The following values of Young's modulus and transverse speed of sound were computed for 13 crystals that contain barium. All calculations were performed with r2SCAN in VASP. It should be kept in mind that such calculations cannot establish whether every crystal listed can be made. Some are known only on paper.

| crystal | Young's modulus (GPa) | transverse speed of sound (km/s) |
|---|---|---|
| BaAgBi (P6_3/mmc) | 61 | 1.81 |
| BaSrNbAlO6 (F-43m) | 280 | 4.34 |
| Ba2TiMoO6 (Fm-3m) | 271 | 4.05 |
| Ba2TiPbO6 (Fm-3m) | 223 | 3.49 |
| BaPbO3 (Imma) | 112 | 2.25 |
| BaSrHf2O6 (P4/mmm) | 274 | 3.72 |
| BaTiO3 (cubic perovskite) | 293 | 4.45 |
| BaRuO3 (cubic perovskite) | 240 | 3.60 |
| BaTaNO2 (P4/mmm) | 336 | 3.96 |
| BaZr2PbO6 (P4/mmm) | 231 | 3.58 |
| BaSnO3 (R-3) | 106 | 2.53 |
| BaTaPO2 (P4/mmm) | 216 | 3.43 |
| Ba6SiGeO2 (P4/mmm) | 69 | 2.33 |

- A tendency can be seen in the table: where the transverse speed of sound is higher, the Young's modulus is usually higher too.
- An exception to this is found in BaSrNbAlO6 and BaTaNO2. The transverse speed of sound of BaSrNbAlO6 is higher (4.34 km/s against 3.96 km/s), yet its Young's modulus is lower, at 280 GPa compared with 336 GPa.
- If the crystals that contain titanium are taken separately, 3 in number, their mean transverse speed of sound is found to be 4.00 km/s, compared with 3.16 km/s for the remainder.